I ran 11 tellurium vacancies in crystals that contain selenium through VASP at the PBEsol level. The table gives their maximum shift of a host atom, outward shift of the neighbours, defect formation energy and gap between filled and empty levels.

```json
[
  {"crystal": "Hf4Te4SeS3", "crystal structure": "–", "defect": "Te vacancy (site 2 of 2), sheet, cell of 35 atoms", "max. shift of a host atom (Å)": 0.3, "mean outward shift of neighbours (Å)": 0.33, "defect formation energy (eV)": 2.2, "gap between filled and empty levels (eV)": 0.00},
  {"crystal": "Na2Li2TeSe", "crystal structure": "R3m", "defect": "Te vacancy, cell of 23 atoms", "max. shift of a host atom (Å)": 0.6, "mean outward shift of neighbours (Å)": -0.07, "defect formation energy (eV)": 3.0, "gap between filled and empty levels (eV)": 0.52},
  {"crystal": "Bi4Te5Se", "crystal structure": "–", "defect": "Te vacancy (site 2 of 3), sheet, cell of 19 atoms", "max. shift of a host atom (Å)": 0.2, "mean outward shift of neighbours (Å)": -0.08, "defect formation energy (eV)": 1.3, "gap between filled and empty levels (eV)": 0.46},
  {"crystal": "Sb4Te5Se", "crystal structure": "–", "defect": "Te vacancy (site 1 of 3), sheet, cell of 19 atoms", "max. shift of a host atom (Å)": 0.4, "mean outward shift of neighbours (Å)": -0.08, "defect formation energy (eV)": 1.4, "gap between filled and empty levels (eV)": 0.39},
  {"crystal": "BiSbTeSe2", "crystal structure": "–", "defect": "Te vacancy (next to 4 Bi and 2 Sb), sheet, cell of 19 atoms", "max. shift of a host atom (Å)": 0.3, "mean outward shift of neighbours (Å)": -0.14, "defect formation energy (eV)": 1.7, "gap between filled and empty levels (eV)": 0.00},
  {"crystal": "Bi3SbTe3Se3", "crystal structure": "–", "defect": "Te vacancy (next to 5 Bi and 1 Sb), sheet, cell of 19 atoms", "max. shift of a host atom (Å)": 0.3, "mean outward shift of neighbours (Å)": -0.15, "defect formation energy (eV)": 1.7, "gap between filled and empty levels (eV)": 0.00},
  {"crystal": "Cd4TeSeS2", "crystal structure": "R3m", "defect": "Te vacancy, cell of 31 atoms", "max. shift of a host atom (Å)": 0.7, "mean outward shift of neighbours (Å)": -0.35, "defect formation energy (eV)": 1.8, "gap between filled and empty levels (eV)": 0.46},
  {"crystal": "Cd6Te2Se3S", "crystal structure": "P3m1", "defect": "Te vacancy (site 1 of 2), cell of 35 atoms", "max. shift of a host atom (Å)": 0.7, "mean outward shift of neighbours (Å)": -0.40, "defect formation energy (eV)": 2.0, "gap between filled and empty levels (eV)": 0.09},
  {"crystal": "Cd3TeSe2", "crystal structure": "P3m1", "defect": "Te vacancy (site 2 of 2), cell of 35 atoms", "max. shift of a host atom (Å)": 0.7, "mean outward shift of neighbours (Å)": -0.41, "defect formation energy (eV)": 2.2, "gap between filled and empty levels (eV)": 0.39},
  {"crystal": "Al2TeSe", "crystal structure": "–", "defect": "Te vacancy, sheet, cell of 35 atoms", "max. shift of a host atom (Å)": 0.5, "mean outward shift of neighbours (Å)": -0.41, "defect formation energy (eV)": 1.9, "gap between filled and empty levels (eV)": 1.12},
  {"crystal": "Zn4Cd2Te3Se3", "crystal structure": "P3m1", "defect": "Te vacancy (site 1 of 3), cell of 35 atoms", "max. shift of a host atom (Å)": 0.9, "mean outward shift of neighbours (Å)": -0.43, "defect formation energy (eV)": 3.1, "gap between filled and empty levels (eV)": 0.48}
]
```

Of all these crystals, the Te vacancy in Zn4Cd2Te3Se3 has the largest maximum shift of a host atom and the Te vacancy in Bi4Te5Se the smallest. The values are 0.9 Å and 0.2 Å. Maximum shift of a host atom and outward shift of the neighbours tend to go opposite ways. Where the maximum shift of a host atom is larger, the outward shift of the neighbours is usually smaller. The Te vacancy in Na2Li2TeSe and the Te vacancy in Bi3SbTe3Se3 go against this. The Te vacancy in Na2Li2TeSe has the larger maximum shift of a host atom of the two (0.6 Å against 0.3 Å), but its outward shift of the neighbours is larger: -0.07 Å against -0.15 Å.

The energies are for neutral defects, with atoms exchanged with the pure elements.